## Values of ionisation energy, band gap and electron affinity for single layers

Below are 10 single layers with their ionisation energy, band gap and electron affinity. The values come from calculations with LDA, run in Quantum ESPRESSO 7.5. The structures were relaxed with r2SCAN before these calculations.

| crystal | ionisation energy (eV) | band gap (eV) | electron affinity (eV) |
|---|---|---|---|
| AlTe | 5.025 | 1.4 | 3.64 |
| Mo2TeSe2S | 5.481 | 1.4 | 4.12 |
| SiP | 5.959 | 1.7 | 4.24 |
| NbS2Cl2 | 5.895 | 1.6 | 4.25 |
| GeP | 5.850 | 1.5 | 4.31 |
| In2SeS | 6.310 | 1.5 | 4.85 |
| PtSnSe4 | 5.667 | 0.7 | 4.93 |
| InS | 6.533 | 1.6 | 4.94 |
| ZrS3 | 6.194 | 1.1 | 5.14 |
| HfSn3S8 | 6.803 | 0.7 | 6.14 |

Where the ionisation energy is higher, the electron affinity is mostly larger as well. SiP and PtSnSe4 go against this. The ionisation energy of SiP is higher, 5.959 eV against 5.667 eV. Yet its electron affinity is smaller, 4.24 eV against 4.93 eV.